**Table of maximum lasting d-shell moment, maximum instantaneous d-shell moment and quasiparticle mass enhancement for crystals that contain tantalum**

This table collects calculated values of maximum lasting d-shell moment, maximum instantaneous d-shell moment and quasiparticle mass enhancement for 7 crystals that contain tantalum. The calculations used PBEsol+DMFT as implemented in w2dynamics. Before these calculations, the structures were relaxed with r2SCAN. DMFT describes the paramagnet at 600 K. The mean atomic mass is not a result of the calculations. It follows directly from the formula.

```
crystal     structure  max. lasting moment of a d shell (μB)  max. instantaneous moment of a d shell (μB)  mass enhancement  mean atomic mass (u)
TaCo3      Cu3Au type                                  0.218                                        1.440             1.476                 89.44
Ta3NbO5            Cm                                  0.062                                        1.557             1.028                 79.53
Ta2NbN3          Amm2                                  0.000                                        1.569             1.030                 82.80
HfTaNb2C2        P3m1                                  0.068                                        1.684             1.028                 94.88
HfTaVN3           P-6                                  0.182                                        1.715             1.185                 75.40
HfTaNbRu3        P4mm                                  0.172                                        1.740             1.153                125.93
TaVC2            R-3m                                  0.174                                        1.764             1.184                 63.98
```

Sorting the crystals by maximum instantaneous d-shell moment leaves their mean atomic masses without a recognizable pattern.